**Electron affinity, band gap and ionisation energy for films with (11-20) faces**

I calculated the electron affinity, band gap and ionisation energy of 11 films with (11-20) faces with r2SCAN, using VASP 6.6.1, and put the results in the table below. I took the crystal structures from an earlier relaxation with PBEsol and did not relax them again.

| crystal | crystal structure | film | electron affinity (eV) | band gap (eV) | ionisation energy (eV) |
|---|---|---|---|---|---|
| BN(11-20) | wurtzite | 12.7 Å | 2.3 | 4.6 | 6.9 |
| Mg2SeS(11-20) | R-3m | 3.8 Å | 3.2 | 2.4 | 5.6 |
| ScGaN2(11-20) | P3m1 | 10.1 Å | 2.2 | 2.3 | 4.5 |
| SnC(11-20) | wurtzite | 10.7 Å, H-capped | 2.5 | 2.2 | 4.7 |
| Pb2SeS(11-20) | R-3m | 4.2 Å | 3.0 | 1.9 | 5.0 |
| Ga2In3As2P3(11-20) | R3m | 8.2 Å | 3.9 | 1.5 | 5.4 |
| SiGe2(11-20) | P3m1 | 7.9 Å, H-capped | 3.2 | 1.5 | 4.7 |
| SrCd2Sb2(11-20) | – | 9 Å, Sb at the surface | 3.1 | 1.0 | 4.1 |
| Ga3Sb2P(11-20) | P3m1 | 8.3 Å | 4.0 | 1.0 | 4.9 |
| Si2GeC(11-20) | P3m1 | 3.4 Å | 4.3 | 0.7 | 5.0 |
| Ge4SnTe4S(11-20) | R3m | 6.3 Å | 4.2 | 0.5 | 4.8 |

BN(11-20) has the largest band gap in the table at 4.6 eV, and Ge4SnTe4S(11-20) has the smallest band gap at 0.5 eV. The electron affinity and the band gap run against each other fairly well: a larger electron affinity mostly means a smaller band gap, with some exceptions.

One case that doesn't fit is Mg2SeS(11-20) compared with Pb2SeS(11-20). The electron affinity of Mg2SeS(11-20) is 3.2 eV and that of Pb2SeS(11-20) is 3.0 eV, but the band gap of Mg2SeS(11-20) (2.4 eV) is larger than the 1.9 eV of Pb2SeS(11-20). A further case is Ga2In3As2P3(11-20) against SrCd2Sb2(11-20). Although Ga2In3As2P3(11-20) has the larger electron affinity (3.9 eV vs. 3.1 eV), the band gap of Ga2In3As2P3(11-20) is larger than that of SrCd2Sb2(11-20), 1.5 eV vs. 1.0 eV. The mean band gap is 0.9 eV among the 3 crystals that contain germanium, against 2.1 eV among those that don't.